## A table of minimum direct gap, surface energy, ionisation energy and electron affinity for films with (001) faces

For 12 films with (001) faces, the minimum direct gap, surface energy, ionisation energy and electron affinity were computed with r2SCAN. The program used was GPAW. The table summarises the results.

```
crystal,crystal structure,film,minimum direct gap (eV),surface energy (J/m²),ionisation energy (eV),electron affinity (eV)
CdO(001),rock salt,11.8 Å,1.57,0.79,5.0,4.8
RuTe2(001),Pa-3,12.8 Å,0.55,0.88,5.1,4.5
SnS2(001),Fd-3m,7.8 Å,1.35,0.39,6.2,4.9
MgC2(001),I4/mmm,11.2 Å,2.91,1.07,7.0,4.3
GeSnO4(001),I4_1/a,8.0 Å,1.98,0.81,8.2,6.3
NaH(001),rock salt,21.5 Å,4.31,0.25,4.4,0.6
MgZnO2(001),I4_1/amd,10.6 Å,3.52,0.93,4.6,2.6
TiGeO4(001),P2_1/c,9.8 Å,2.41,1.30,7.1,4.7
TaNO(001),P2_1/c,5.2 Å,2.21,1.61,6.7,4.5
NaMgF3(001),Pnma,8.0 Å,6.76,0.77,8.4,1.6
YN(001),rock salt,22.1 Å,0.56,1.14,3.3,2.8
AlN(001),rock salt,14.2 Å,3.83,1.51,4.9,1.0
```

When we compare minimum direct gap and electron affinity, we find that they tend to move in opposite directions: a larger minimum direct gap mostly goes with a smaller electron affinity. The trend does not hold for GeSnO4(001) and RuTe2(001). Although the minimum direct gap of GeSnO4(001) is larger (1.98 eV compared with 0.55 eV), its electron affinity of 6.3 eV is larger than the 4.5 eV of RuTe2(001). The minimum direct gap ranges from 0.55 eV for RuTe2(001) to 6.76 eV for NaMgF3(001). The 3 crystals that contain magnesium have a mean minimum direct gap of 4.40 eV, while the others have a mean of 2.09 eV.